## Calculated effective hole mass, mean nearest-neighbour distance and elastic constant C11 for a set of crystals of two elements

The table lists effective hole mass, mean nearest-neighbour distance and elastic constant C11 for 19 crystals of two elements, calculated at the PBE level with Quantum ESPRESSO 7.5.

| crystal | structure | hole mass (mₑ) | mean nearest-neighbour distance (Å) | C11 (GPa) |
|---|---|---|---|---|
| RbH | rock salt | 0.963 | 3.02 | 24.13 |
| MgTe | zinc blende | 0.417 | 2.82 | 44.31 |
| SrI2 | fluorite | 0.637 | 3.49 | 47.52 |
| CdSe | zinc blende | 0.135 | 2.67 | 56.46 |
| PbCl2 | fluorite | 1.513 | 3.06 | 66.46 |
| SrCl2 | fluorite | 1.114 | 3.05 | 66.87 |
| Li2S | antifluorite | 0.731 | 2.47 | 84.19 |
| InP | zinc blende | 0.093 | 2.58 | 87.06 |
| MgTe | rock salt | 0.449 | 2.99 | 90.28 |
| InP | R-3m | 0.105 | 2.41 | 92.77 |
| AlAs | zinc blende | 0.223 | 2.48 | 103.84 |
| Si9Pb | I-4 | 0.200 | 2.40 | 140.09 |
| AlP | wurtzite | 0.434 | 2.38 | 149.70 |
| CdF2 | fluorite | 2.765 | 2.38 | 163.16 |
| BiF3 | ReO3 type | 0.285 | 2.28 | 164.56 |
| SnO2 | rutile | 1.478 | 2.09 | 209.99 |
| Y2O3 | P-3m1 | 0.914 | 2.28 | 240.60 |
| HfO2 | rutile | 2.018 | 2.10 | 262.29 |
| AlN | zinc blende | 0.645 | 1.91 | 281.31 |

AlN has the highest elastic constant C11 (281.31 GPa), RbH the lowest (24.13 GPa). Elastic constant C11 and mean nearest-neighbour distance tend to move in opposite directions across the table. An exception is PbCl2: its elastic constant C11 is higher than that of MgTe (zinc blende) (66.46 GPa against 44.31 GPa), yet its mean nearest-neighbour distance is larger (3.06 Å against 2.82 Å). The mean elastic constant C11 is 237.63 GPa for the 3 crystals that contain oxygen and 103.92 GPa for all others.